This table holds maximum gap near the Fermi level and substitution energy of 13 point defects in crystals that contain tellurium, each computed with r2SCAN+D3(BJ) using VASP.

| crystal | crystal structure | defect | max. gap near the Fermi level (eV) | substitution energy (eV) |
|---|---|---|---|---|
| Sb2TeSe2 | R3m | Si-doped, cell of 35 atoms | 0.44 | 2.224 |
| Mo2Te3Se | P3m1 | Bi-doped, cell of 24 atoms | 0.37 | 1.945 |
| BiSb3Te5Se | R3m | Cl-doped, cell of 40 atoms | 0.37 | −0.171 |
| GaInTeSe | R3m | Bi-doped, cell of 28 atoms | 0.65 | 1.452 |
| Ga4Te3S | Cm | Zn-doped, cell of 32 atoms | 0.74 | 0.650 |
| Mo2TeS3 | P3m1 | Nb-doped, cell of 24 atoms | 0.40 | −1.136 |
| As2Te3 | P-1 | Bi-doped, cell of 50 atoms | 0.58 | −0.531 |
| Bi3Sb3Te5Se4 | P1 | As-doped, cell of 30 atoms | 0.36 | 1.137 |
| W3MoTe2Se6 | Pmm2 | Sb-doped, cell of 24 atoms | 0.63 | 1.373 |
| GaIn3Te2Se2 | P3m1 | Sb-doped, cell of 32 atoms | 0.24 | 1.478 |
| Mo3TeSeS4 | Cm | I-doped, cell of 45 atoms | 0.89 | 2.386 |
| In2TeSe | P6_3mc | Si-doped, cell of 32 atoms | 0.25 | 1.976 |
| CrSiTe3 | R-3 | Ge-doped, cell of 30 atoms | 0.56 | 0.134 |

- This table shows no consistent relation between the maximum gap near the Fermi level and the substitution energy.
- The 3 crystals that contain sulfur have a mean maximum gap near the Fermi level of 0.68 eV. The others average 0.45 eV.
- The maximum gap near the Fermi level is largest for I-doped Mo3TeSeS4 and smallest for Sb-doped GaIn3Te2Se2, at 0.89 eV and 0.24 eV.

Defect energies are for neutral defects, with atoms exchanged with the pure elements.